### Comparing defect formation energy, outward shift of the neighbours and maximum shift of a host atom in cadmium vacancies

We calculated the defect formation energy, outward shift of the neighbours and maximum shift of a host atom of 10 cadmium vacancies with MACE-MPA-0, using MACE. The results are shown in the table below.

| crystal | crystal structure | defect | defect formation energy (eV) | mean outward shift of neighbours (Å) | max. shift of a host atom (Å) |
|---|---|---|---|---|---|
| CsCdCl3 | cubic perovskite | Cd vacancy, cell of 39 atoms | 4.09 | 0.2 | 0.20 |
| Ta2Cd2O7 | Fd-3m | Cd vacancy, cell of 43 atoms | 3.76 | 0.5 | 0.50 |
| Zn3CdO4 | P3m1 | Cd vacancy, cell of 31 atoms | 3.68 | 0.0 | 0.24 |
| Cd2HgCl6 | – | Cd vacancy, sheet, cell of 26 atoms | 3.43 | 0.3 | 0.40 |
| Cd5SeS4 | R3m | Cd vacancy (site 4 of 5), cell of 29 atoms | 2.92 | -0.1 | 0.21 |
| Cd3SeS2 | Imm2 | Cd vacancy (next to 2 S and 2 Se), cell of 29 atoms | 2.43 | -0.2 | 0.30 |
| Zn2CdTe3 | Cm | Cd vacancy (site 1 of 2), cell of 35 atoms | 1.73 | -0.3 | 0.30 |
| Cd4HgTe4Se | Imm2 | Cd vacancy (next to 1 Se and 3 Te), cell of 29 atoms | 1.51 | -0.2 | 0.51 |
| ScCd3 | P6_3/mmc | Cd vacancy, cell of 23 atoms | 1.22 | 0.0 | 0.07 |
| CdSiN2 | R3m | Cd vacancy, cell of 27 atoms | 1.22 | -0.3 | 0.44 |

The outward shift of the neighbours and the maximum shift of a host atom show no clear connection in these results. Of all the crystals in the table, the Cd vacancy in Cd4HgTe4Se has the largest maximum shift of a host atom, at 0.51 Å, and the Cd vacancy in ScCd3 has the smallest maximum shift of a host atom, at 0.07 Å. Each defect is neutral, and its energy is counted for atoms exchanged with the pure elements.